**Densities for a set of crystals of two elements**

Below are calculated values of densities for 7 crystals of two elements. The calculations used PBEsol in VASP. Mean atomic masses are taken from the formulas.

| crystal | density (g/cm³) | mean atomic mass (u) |
|---|---|---|
| Mg2B (antifluorite) | 2.07 | 19.81 |
| HCl (Imm2) | 1.49 | 18.23 |
| CuO2 (Cmcm) | 5.77 | 31.85 |
| InAs (rock salt) | 6.96 | 94.87 |
| MoSe (zinc blende) | 6.67 | 87.46 |
| InPd (CsCl type) | 10.72 | 110.62 |
| RhGe (P2_13) | 10.25 | 87.77 |

InPd has the highest density in the table, at 10.72 g/cm³. HCl has the lowest, at 1.49 g/cm³. Sorting by mean atomic mass roughly sorts by density in the same direction. The match is not exact. InAs has a higher mean atomic mass than RhGe, at 94.87 u against 87.77 u. Yet its density is lower, at 6.96 g/cm³ against 10.25 g/cm³. InAs is the less dense of the two, even with heavier atoms. Its volume per atom is 22.6 Å³, while that of RhGe is 14.2 Å³. As density is mean atomic mass divided by volume per atom, the volume difference decides it.